## Table of elastic constant C44, density and Young's modulus: crystals that contain bromine

Listed below are elastic constant C44, density and Young's modulus of 17 crystals that contain bromine. All values were calculated with PET-MAD-S 1.6 using UPET.

| crystal | structure | C44 (GPa) | density (g/cm³) | Young's modulus (GPa) |
|---|---|---|---|---|
| LiCuIBr | P3m1 | 4 | 4.33 | 19.7 |
| Au4BrN | I-4m2 | 4 | 12.80 | 24.4 |
| CsRbSI3Br3 | R3m | 5 | 4.29 | 14.7 |
| CsSnBrCl2 | P4/mmm | 5 | 3.69 | 26.0 |
| Rb3BrCl2 | P-6m2 | 7 | 2.99 | 8.1 |
| Cs2IBr | P4/mmm | 7 | 4.40 | 21.0 |
| K2Na2PBr | P4mm | 7 | 2.11 | 22.0 |
| K2Na3Br5 | I4/mmm | 7 | 2.98 | 27.5 |
| SrLi4Se2Br2 | P4/mmm | 9 | 3.11 | 31.3 |
| Cs2LiAsBr6 | P4/mmm | 10 | 4.24 | 28.2 |
| Tl3Br2Cl | P-6m2 | 12 | 6.23 | 18.7 |
| Na4LiBr5 | I4/mmm | 12 | 3.27 | 35.2 |
| CaPdBr6 | R-3 | 15 | 4.52 | 32.1 |
| Na2InBr2Cl | P3m1 | 15 | 3.51 | 27.3 |
| KZrPBr2 | P-6m2 | 20 | 3.39 | 31.8 |
| KHfPBr2 | P-6m2 | 20 | 4.40 | 29.2 |
| Sr2AsBr | R-3m | 20 | 4.15 | 48.7 |

No clear link between Young's modulus and density appears here. At the ends of the density range stand K2Na2PBr, with 2.11 g/cm³, and Au4BrN, with 12.80 g/cm³.